## Computed volume per atom and density of states near the Fermi level in crystals of two elements

For 18 crystals of two elements, the volume per atom and density of states near the Fermi level were calculated with WC, using SIESTA. The values are collected below.

```json
[
  {"crystal": "MoAs", "structure": "P6_3/mmc", "volume per atom (Å³)": 16.17, "DOS within 0.2 eV of the Fermi level (states/eV per atom)": 0.509},
  {"crystal": "Cu3Sn", "structure": "Pmmn", "volume per atom (Å³)": 14.04, "DOS within 0.2 eV of the Fermi level (states/eV per atom)": 0.261},
  {"crystal": "Ni3Au", "structure": "Cu3Au type", "volume per atom (Å³)": 12.12, "DOS within 0.2 eV of the Fermi level (states/eV per atom)": 1.701},
  {"crystal": "SnP3", "structure": "R-3m", "volume per atom (Å³)": 20.46, "DOS within 0.2 eV of the Fermi level (states/eV per atom)": 0.233},
  {"crystal": "Cu3Sn", "structure": "Fm-3m", "volume per atom (Å³)": 14.04, "DOS within 0.2 eV of the Fermi level (states/eV per atom)": 0.204},
  {"crystal": "CoNi", "structure": "R-3m", "volume per atom (Å³)": 10.42, "DOS within 0.2 eV of the Fermi level (states/eV per atom)": 1.079},
  {"crystal": "YMg", "structure": "CsCl type", "volume per atom (Å³)": 26.56, "DOS within 0.2 eV of the Fermi level (states/eV per atom)": 1.243},
  {"crystal": "CuPt", "structure": "R-3m", "volume per atom (Å³)": 13.47, "DOS within 0.2 eV of the Fermi level (states/eV per atom)": 0.411},
  {"crystal": "Nb5Ag3", "structure": "C2/m", "volume per atom (Å³)": 17.47, "DOS within 0.2 eV of the Fermi level (states/eV per atom)": 0.864},
  {"crystal": "FeCo3", "structure": "Cmmm", "volume per atom (Å³)": 10.71, "DOS within 0.2 eV of the Fermi level (states/eV per atom)": 1.010},
  {"crystal": "AlNi", "structure": "CsCl type", "volume per atom (Å³)": 11.86, "DOS within 0.2 eV of the Fermi level (states/eV per atom)": 0.412},
  {"crystal": "Cu3Au", "structure": "Cu3Au type", "volume per atom (Å³)": 12.85, "DOS within 0.2 eV of the Fermi level (states/eV per atom)": 0.285},
  {"crystal": "YB6", "structure": "Pm-3m", "volume per atom (Å³)": 9.78, "DOS within 0.2 eV of the Fermi level (states/eV per atom)": 0.122},
  {"crystal": "LaAg", "structure": "CsCl type", "volume per atom (Å³)": 26.42, "DOS within 0.2 eV of the Fermi level (states/eV per atom)": 1.078},
  {"crystal": "YB2", "structure": "P6/mmm", "volume per atom (Å³)": 11.89, "DOS within 0.2 eV of the Fermi level (states/eV per atom)": 0.319},
  {"crystal": "LuB2", "structure": "P6/mmm", "volume per atom (Å³)": 10.90, "DOS within 0.2 eV of the Fermi level (states/eV per atom)": 0.287},
  {"crystal": "Li3Ag", "structure": "P6_3/mmc", "volume per atom (Å³)": 16.35, "DOS within 0.2 eV of the Fermi level (states/eV per atom)": 0.358},
  {"crystal": "Li2Cl3", "structure": "R-3c", "volume per atom (Å³)": 18.88, "DOS within 0.2 eV of the Fermi level (states/eV per atom)": 1.113}
]
```

There is no clear connection here between the volume per atom and the density of states near the Fermi level. The volume per atom ranges from 9.78 Å³ for YB6 up to 26.56 Å³ for YMg.